This table summarises the elastic constant C12 and maximum zone-centre phonon frequency without LO shift of 8 crystals of three elements. The values are not measured but were calculated with r2SCAN+D3(BJ) in VASP.

| crystal | C12 (GPa) | max. phonon at Γ, no LO shift (cm⁻¹) |
|---|---|---|
| GeSeS (P3m1) | 44.1 | 368 |
| Be2AsI (P3m1) | 40.8 | 622 |
| Mg2AsCl (P3m1) | 40.0 | 353 |
| BiSbS3 (R3m) | 29.9 | 282 |
| GaInS2 (P-6m2) | 29.1 | 347 |
| Al2SbAs (P-4m2) | 26.0 | 371 |
| BiSbSe3 (R3m) | 25.4 | 200 |
| Al2TeSe (P6_3mc) | 22.6 | 451 |

- Of the crystals listed, GeSeS has the highest elastic constant C12, at 44.1 GPa, and Al2TeSe the lowest elastic constant C12, at 22.6 GPa.
- The elastic constant C12 and the maximum zone-centre phonon frequency without LO shift show no discernible correlation here.
- With an elastic constant C12 of 40.8 GPa, Be2AsI closely matches Mg2AsCl (40.0 GPa), but the maximum zone-centre phonon frequency without LO shift of Be2AsI, 622 cm⁻¹, is clearly distinct from the 353 cm⁻¹ of Mg2AsCl.
- The mean elastic constant C12 is 27.1 GPa among the 3 crystals that contain antimony and 35.3 GPa among those that do not.